Lattice parameter a and density of crystals of space group Pmmm that contain platinum

Calculations with EAM in LAMMPS 22 Jul 2025 were performed for 13 crystals of space group Pmmm that contain platinum, and the resulting lattice parameter a and density are collected in the table below.

```
crystal       a (Å)  density (g/cm³)
Fe11NiPt4    3.6283            12.69
FeCo2Pt      2.5490            12.96
Fe3Ni3Pt2    3.6030            13.06
Co2CuPt      2.5674            13.11
FeNi2Pt      2.5278            13.26
FeCoNi4Pt2   3.6024            13.26
Fe3Ni5Pt4    3.6089            14.33
Fe2Ni2CuPt3  3.7741            14.91
FePt2Mo      2.7232            15.77
FeCuPt2      3.6535            16.48
FeCoNi2Pt4   3.6022            16.51
CoCuPt2      2.6571            16.58
PdPt3        2.7538            19.27
```

Of the crystals listed, Fe2Ni2CuPt3 has the largest lattice parameter a, at 3.7741 Å, and FeNi2Pt the smallest, at 2.5278 Å. The lattice parameter a and the density do not appear to be related in any clear way here. A similar lattice parameter a does not imply a similar density: FeCoNi4Pt2 and FeCoNi2Pt4, at 3.6024 Å and 3.6022 Å, have a density of 13.26 g/cm³ and 16.51 g/cm³ respectively. For the 10 crystals that contain iron, the mean lattice parameter a is 3.3272 Å. For the remaining crystals it is 2.6594 Å.